**Calculated values of mean nearest-neighbour distance, bulk modulus and Young's modulus for crystals with the fluorite structure**

The table below lists the mean nearest-neighbour distance, bulk modulus and Young's modulus of 13 crystals with the fluorite structure. I calculated all values with PET-OMAD-S in UPET.

```
crystal  mean nearest-neighbour distance (Å)  bulk modulus (GPa)  Young's modulus (GPa)
PdGe2                                   2.59                 107                     20
VH2                                     1.80                 167                    119
PdSn2                                   2.79                  87                     41
PtSn2                                   2.79                  93                     41
HfO2                                    2.18                 272                    341
ZrO2                                    2.19                 245                    294
SrH2                                    2.51                  36                     56
PtGe2                                   2.60                 126                     30
IrSn2                                   2.74                 120                     95
PtSi2                                   2.49                 150                     67
LuH2                                    2.15                 109                    227
SrBr2                                   3.16                  30                     29
NiCu2                                   2.34                 134                     15
```

Of all the crystals here, SrBr2 has the largest mean nearest-neighbour distance (3.16 Å), while VH2 has the smallest (1.80 Å). Crystals with a larger mean nearest-neighbour distance mostly have a lower bulk modulus. PtSi2 and LuH2 go against this: with 2.49 Å against 2.15 Å, PtSi2 has the larger mean nearest-neighbour distance, while its bulk modulus (150 GPa) is higher than that of LuH2 (109 GPa). A further exception is IrSn2. Its mean nearest-neighbour distance is larger than that of SrH2 (2.74 Å against 2.51 Å), yet its bulk modulus is higher (120 GPa against 36 GPa). ZrO2 and LuH2 have nearly the same mean nearest-neighbour distance, 2.19 Å and 2.15 Å, but clearly different bulk moduli: 245 GPa and 109 GPa. For PtSi2 2.49 Å, PtGe2 2.60 Å, PtSn2 2.79 Å, where one element is replaced by the next heavier member of its group, the mean nearest-neighbour distance goes up every time.